Table of outward shift of the neighbours, maximum shift of a host atom and defect formation energy for point defects in crystals that contain gallium

For 13 point defects in crystals that contain gallium, the outward shift of the neighbours, maximum shift of a host atom and defect formation energy were calculated with PBE using GPAW, and the results are collected in the table below.

```
crystal      crystal structure                                                      defect  mean outward shift of neighbours (Å)  max. shift of a host atom (Å)  defect formation energy (eV)
GaAlAs2                  P-4m2                         Al-on-Ga antisite, cell of 32 atoms                                -0.013                            0.0                        -0.281
Ga3InSb2As2               Amm2                         Sb-on-As antisite, cell of 32 atoms                                 0.126                            0.1                         0.274
GaAs               zinc blende                         As-on-Ga antisite, cell of 32 atoms                                 0.117                            0.1                         1.235
AlGa3Bi2As2               P3m1                  Ga vacancy (site 2 of 3), cell of 31 atoms                                -0.246                            0.5                         1.251
Ga2NiS4                      –            S vacancy (4-fold site), sheet, cell of 27 atoms                                -0.272                            1.2                         1.382
GaS                          –                          S vacancy, sheet, cell of 35 atoms                                -0.224                            0.3                         1.428
HfTiGa4                  I-4m2  Ga vacancy (next to 6 Ga, 4 Hf and 2 Ti), cell of 23 atoms                                -0.046                            0.2                         1.737
LiGaSeS                   P3m1                                Li vacancy, cell of 35 atoms                                -0.011                            0.2                         2.387
Ga4SbAs3                 P-43m                                Ga vacancy, cell of 31 atoms                                -0.301                            0.6                         2.694
Hf5Ga3                P6_3/mcm                 Hf vacancy (15-fold site), cell of 31 atoms                                -0.011                            0.3                         2.727
Al3Ga4As7                   Cm           Al-on-As antisite (site 3 of 7), cell of 42 atoms                                 0.045                            0.1                         3.018
Al3Ga3SbAs5               P3m1                  As vacancy (site 2 of 5), cell of 35 atoms                                -0.196                            0.5                         3.856
Al8GaInAs10                 Cm                 As vacancy (site 8 of 10), cell of 39 atoms                                -0.288                            0.5                         3.868
```

Of the crystals listed, the Sb-on-As antisite in Ga3InSb2As2 has the largest outward shift of the neighbours (0.126 Å) and the Ga vacancy in Ga4SbAs3 the smallest (-0.301 Å). There is a broad tendency for a larger outward shift of the neighbours to go with a smaller maximum shift of a host atom. The tendency does not hold for the Sb-on-As antisite in Ga3InSb2As2 and the Al-on-Ga antisite in GaAlAs2. The outward shift of the neighbours is 0.126 Å for the Sb-on-As antisite in Ga3InSb2As2 and -0.013 Å for the Al-on-Ga antisite in GaAlAs2, while the maximum shift of a host atom is 0.1 Å and 0.0 Å respectively, so the maximum shift of a host atom of the Sb-on-As antisite in Ga3InSb2As2 is larger.

The defects are neutral, and their energies are for atoms exchanged with the pure elements.